# A table of Debye temperature and Young's modulus for crystals of space group R3

Listed below are 17 crystals of space group R3 with their Debye temperature and Young's modulus, each worked out in MACE with MACE-MPA-0.

| crystal | elastic Debye temperature (K) | Young's modulus (GPa) |
|---|---|---|
| CsKSnH6O6 | 203.4 | 18.9 |
| Ag6AsPO6 | 212.5 | 45.9 |
| CsNiP3O9 | 405.8 | 74.0 |
| GaIn6P7 | 292.2 | 79.0 |
| Na2NbSbO6 | 389.8 | 88.2 |
| Al3GaS6 | 448.5 | 103.8 |
| TiAlBi2O6 | 333.8 | 113.6 |
| AlFeBi2O6 | 353.3 | 125.8 |
| TiIn3O6 | 406.5 | 138.0 |
| Cu2GeSnO6 | 427.2 | 138.4 |
| V3FeSi4 | 455.9 | 143.2 |
| Ti3InO6 | 482.7 | 147.2 |
| VIn3O6 | 438.0 | 161.3 |
| Cr3FeO6 | 606.1 | 198.1 |
| Ru8SiGe7 | 414.6 | 228.9 |
| Li2TaAsO6 | 649.0 | 264.2 |
| Al3FeO6 | 816.3 | 284.5 |

Looking down the Young's modulus column, the largest value belongs to Al3FeO6 (284.5 GPa) and the smallest to CsKSnH6O6 (18.9 GPa). As a rule of thumb, the Debye temperature tends to be higher where the Young's modulus is higher. There are exceptions. Ru8SiGe7 goes against this: its Young's modulus is higher than that of V3FeSi4 (228.9 GPa against 143.2 GPa), yet its Debye temperature is lower (414.6 K against 455.9 K). Taking the 3 crystals that contain phosphorus on their own, their Young's modulus averages 66.3 GPa. For the remaining crystals the mean is 153.9 GPa.